**Calculated product of resistivity and mean free path and longitudinal speed of sound of crystals that contain tungsten**

We calculated the product of resistivity and mean free path and longitudinal speed of sound for 14 crystals that contain tungsten using r2SCAN in the unnamed plane-wave code, and the results are gathered in the table. No calculation is behind the mean atomic mass. It is fixed by the composition given in the formula.

```
crystal  structure  resistivity × mean free path (×10⁻¹⁶ Ω m²)  longitudinal speed of sound (km/s)  mean atomic mass (u)
Nb3W        P4/mmm                                       5.102                               4.737                115.64
TiTaW2        P4mm                                       6.156                               4.508                149.12
RuWGe2     Heusler                                       6.367                               4.629                107.54
WMo3          P2/m                                       6.846                               6.106                117.92
IrW           Pmma                                       7.387                               5.448                188.03
WMoC           R3m                                       8.508                               6.183                 97.27
CuIrWMo       Pmm2                                       9.465                               5.309                133.89
TiWC2         Pmm2                                       9.737                               6.802                 63.93
VWC         Pmn2_1                                      10.169                               6.648                 82.26
AgIrW2        Pmm2                                      10.241                               4.989                166.94
NbWC        Pmn2_1                                      10.841                               6.454                 96.25
Ta3WC2        P3m1                                      15.566                               5.630                125.12
TaNbRuW      F-43m                                      20.889                               5.376                139.69
WSiGe         I4mm                                      52.601                               6.327                 94.85
```

Looking down the table, you will see that a lower mean atomic mass mostly comes with a higher longitudinal speed of sound, although not in every case. The trend does not hold for IrW compared with RuWGe2. Although IrW has the higher longitudinal speed of sound, 5.448 km/s against 4.629 km/s, its mean atomic mass of 188.03 u is higher than the 107.54 u of RuWGe2. There is also an exception in TaNbRuW relative to Nb3W. Its longitudinal speed of sound of 5.376 km/s is higher than the 4.737 km/s of Nb3W, but its mean atomic mass of 139.69 u is higher than Nb3W's 115.64 u. At 6.802 km/s, TiWC2 tops the table in longitudinal speed of sound, while TiTaW2 sits at the bottom with 4.508 km/s. Averaged over the 5 crystals that contain carbon, the longitudinal speed of sound is 6.343 km/s, compared with 5.270 km/s for the rest.